# Computed Young's modulus, transverse speed of sound, longitudinal speed of sound and Fermi velocity of crystals with the Heusler structure

This table holds Young's modulus, transverse speed of sound, longitudinal speed of sound and Fermi velocity of 9 crystals with the Heusler structure. None of it is measured. I calculated everything with PBEsol in GPAW.

| crystal | Young's modulus (GPa) | transverse speed of sound (km/s) | longitudinal speed of sound (km/s) | mean Fermi velocity (×10⁵ m/s) |
|---|---|---|---|---|
| LaTlHg2 | 39.51 | 1.08 | 2.574 | 5.805 |
| Ca2LiIn | 51.76 | 2.65 | 4.400 | 3.489 |
| ZnNi2Pb | 54.77 | 1.29 | 3.684 | 6.037 |
| LuYCu2 | 105.57 | 2.21 | 4.051 | 5.338 |
| Sc2ZnPd | 110.48 | 2.61 | 5.094 | 4.573 |
| LiGa2Co | 152.17 | 2.92 | 5.359 | 5.640 |
| AlFe2Mo | 195.92 | 2.99 | 6.517 | 1.885 |
| TiAlRu2 | 262.21 | 3.46 | 6.565 | 3.374 |
| AlOs2Mo | 325.19 | 2.89 | 5.592 | 3.597 |

Where the Fermi velocity is higher, the longitudinal speed of sound is mostly lower. LiGa2Co and Ca2LiIn go against this. LiGa2Co has the higher Fermi velocity (5.640 ×10⁵ m/s against 3.489 ×10⁵ m/s), yet its longitudinal speed of sound is higher: 5.359 km/s against 4.400 km/s.